Crystals with the zinc-blende structure: cohesive energies

The table lists the cohesive energies of 14 crystals with the zinc-blende structure, calculated with Hartree-Fock in VASP. Before these calculations, the crystal structures were relaxed with r2SCAN. No calculation is needed for the mean atomic mass, which the formula fixes.

```json
[
  {"crystal": "ZnTe", "cohesive energy (eV/atom)": 1.4, "mean atomic mass (u)": 96},
  {"crystal": "GaSb", "cohesive energy (eV/atom)": 1.4, "mean atomic mass (u)": 96},
  {"crystal": "AlSb", "cohesive energy (eV/atom)": 1.9, "mean atomic mass (u)": 74},
  {"crystal": "InP", "cohesive energy (eV/atom)": 1.8, "mean atomic mass (u)": 73},
  {"crystal": "GaAs", "cohesive energy (eV/atom)": 1.7, "mean atomic mass (u)": 72},
  {"crystal": "CaSe", "cohesive energy (eV/atom)": 3.1, "mean atomic mass (u)": 60},
  {"crystal": "MgSe", "cohesive energy (eV/atom)": 2.6, "mean atomic mass (u)": 52},
  {"crystal": "AlAs", "cohesive energy (eV/atom)": 2.3, "mean atomic mass (u)": 51},
  {"crystal": "GaP", "cohesive energy (eV/atom)": 2.0, "mean atomic mass (u)": 50},
  {"crystal": "BAs", "cohesive energy (eV/atom)": 2.8, "mean atomic mass (u)": 43},
  {"crystal": "GaN", "cohesive energy (eV/atom)": 2.5, "mean atomic mass (u)": 42},
  {"crystal": "AlP", "cohesive energy (eV/atom)": 2.7, "mean atomic mass (u)": 29},
  {"crystal": "BP", "cohesive energy (eV/atom)": 3.4, "mean atomic mass (u)": 21},
  {"crystal": "AlN", "cohesive energy (eV/atom)": 3.8, "mean atomic mass (u)": 20}
]
```

On the whole, entries whose cohesive energy is higher show a lower mean atomic mass. Compare CaSe and GaN: CaSe has the higher cohesive energy, 3.1 eV/atom against 2.5 eV/atom, yet its mean atomic mass of 60 u is higher than the 42 u found for GaN. Likewise, the mean atomic mass of AlSb is higher than that of GaAs (74 u against 72 u), even though AlSb has the higher cohesive energy, 1.9 eV/atom compared with 1.7 eV/atom. Mean cohesive energy: 1.9 eV/atom for the 4 crystals that contain gallium, 2.6 eV/atom for the others.